## Computed formation energy and volume per atom for a set of crystals of space group Pmm2

This table lists 11 crystals of space group Pmm2 together with their formation energy and volume per atom, each computed with PBE as implemented in Quantum ESPRESSO 7.5.

| crystal | formation energy (eV/atom) | volume per atom (Å³) |
|---|---|---|
| RuPC | 0.531 | 11.776 |
| TiNi3Ir3W | -0.382 | 13.387 |
| CaTi2PbO6 | -2.734 | 13.587 |
| RhIr | -0.020 | 14.261 |
| ZrTiSi2O8 | -2.884 | 15.902 |
| NbPtIrMo5 | -0.156 | 15.908 |
| Hf2Ti3Nb3Si8 | -0.426 | 15.951 |
| ZrTaSi2 | -0.362 | 16.981 |
| LaNbPb2O6 | -2.204 | 18.252 |
| Sn4Te2SeS | -0.336 | 29.881 |
| Hg8Te6SeS | -0.141 | 34.848 |

Within this set, the volume per atom shows no evident dependence on the formation energy.

PBE generally yields volumes slightly larger than measured, and hence densities that are slightly too low.